Calculated defect formation energy, density of states near the Fermi level, outward shift of the neighbours and maximum shift of a host atom of point defects in crystals that contain copper

This page gathers defect formation energy, density of states near the Fermi level, outward shift of the neighbours and maximum shift of a host atom for 13 point defects in crystals that contain copper. None of these numbers are measured. They come from PBE calculations run in Quantum ESPRESSO 7.5.

| crystal | crystal structure | defect | defect formation energy (eV) | DOS within 0.4 eV of the Fermi level (states/eV per atom) | mean outward shift of neighbours (Å) | max. shift of a host atom (Å) |
|---|---|---|---|---|---|---|
| Al3CuPt | P3m1 | Pt vacancy, cell of 29 atoms | 3.1 | 0.225 | -0.1 | 0.16 |
| Zr2CuOs | P4/mmm | Os vacancy, cell of 31 atoms | 1.5 | 0.813 | -0.1 | 0.07 |
| Cu2NF | P-4m2 | F vacancy, cell of 31 atoms | 3.2 | 0.376 | -0.1 | 0.21 |
| Al2CuIr | Pmmm | Ir vacancy, −3% biaxial strain in the (100) plane, cell of 31 atoms | 1.3 | 0.311 | -0.1 | 0.11 |
| Al4CuRh | I422 | Rh vacancy, cell of 23 atoms | 2.7 | 0.416 | -0.1 | 0.14 |
| TaCu | R-3m | Cu-on-Ta antisite, cell of 32 atoms | 0.4 | 0.725 | 0.0 | 0.06 |
| TiNiCu | I4mm | Ni vacancy, cell of 26 atoms | 1.9 | 0.567 | 0.0 | 0.04 |
| Ni2Cu | CdI2 type | Ni-on-Cu antisite, cell of 27 atoms | 0.1 | 1.261 | 0.0 | 0.02 |
| CoNiCu | P3m1 | Ni-on-Co antisite, cell of 27 atoms | -0.1 | 1.078 | 0.0 | 0.01 |
| Al4CuRu | R-3m | Cu-on-Ru antisite, cell of 24 atoms | 0.4 | 0.401 | 0.0 | 0.04 |
| SrCaCu2O4 | I4/mmm | Sr vacancy, cell of 31 atoms | 7.1 | 0.370 | 0.1 | 0.25 |
| CuS2 | Pa-3 | Cu vacancy, cell of 23 atoms | 0.6 | 0.505 | 0.1 | 0.10 |
| Cr2CuS4 | spinel | Cr vacancy, cell of 27 atoms | 3.7 | 0.480 | 0.1 | 0.17 |

On the whole, a larger maximum shift of a host atom goes with a higher defect formation energy in this table. Expect some exceptions. An example that breaks the pattern: the Cu vacancy in CuS2 (maximum shift of a host atom 0.10 Å, defect formation energy 0.6 eV) and the Ni vacancy in TiNiCu (maximum shift of a host atom 0.04 Å, defect formation energy 1.9 eV). Although the maximum shift of a host atom of the Cu vacancy in CuS2 is larger, its defect formation energy is lower. Among these crystals, the Sr vacancy in SrCaCu2O4 has the highest defect formation energy (7.1 eV) and the Ni-on-Co antisite in CoNiCu the lowest (-0.1 eV). For the defect energies, atoms are exchanged with the pure elements, and the defects are neutral.